Calculated mean nearest-neighbour distance, band gap and bulk modulus for crystals of space group Pm-3m that contain selenium

We ran PBEsol calculations in VASP for 12 crystals of space group Pm-3m that contain selenium. The table gives the resulting mean nearest-neighbour distance, band gap and bulk modulus for each of them.

| crystal | mean nearest-neighbour distance (Å) | band gap (eV) | bulk modulus (GPa) |
|---|---|---|---|
| Mg4SeO3 | 2.3235 | 3.116 | 109.8 |
| Zn4Te3Se | 2.7882 | 0.000 | 67.9 |
| CaSn3Se3S | 2.9448 | 0.000 | 56.3 |
| Sc4Se3N | 2.6066 | 0.000 | 106.7 |
| Sr3PbSe4 | 3.0923 | 1.283 | 46.8 |
| ScPb3Se4 | 2.9842 | 0.000 | 58.3 |
| Ca3SnSe | 2.9202 | 0.000 | 37.7 |
| Ca3PbSe4 | 2.9719 | 0.997 | 52.9 |
| CaSn3Se4 | 2.9707 | 0.000 | 55.1 |
| Mg3PbSe4 | 2.8377 | 0.000 | 60.2 |
| Ba3PbSe4 | 3.2252 | 1.544 | 42.4 |
| TeSe7 | 2.8385 | 0.000 | 77.6 |

On the whole, a larger mean nearest-neighbour distance tends to come with a lower bulk modulus. ScPb3Se4 and Ca3SnSe go against this tendency. With a mean nearest-neighbour distance of 2.9842 Å, ScPb3Se4 is above Ca3SnSe (2.9202 Å), while the bulk modulus of ScPb3Se4, 58.3 GPa, is higher than that of Ca3SnSe, 37.7 GPa. The bulk modulus is highest for Mg4SeO3 (109.8 GPa) and lowest for Ca3SnSe (37.7 GPa).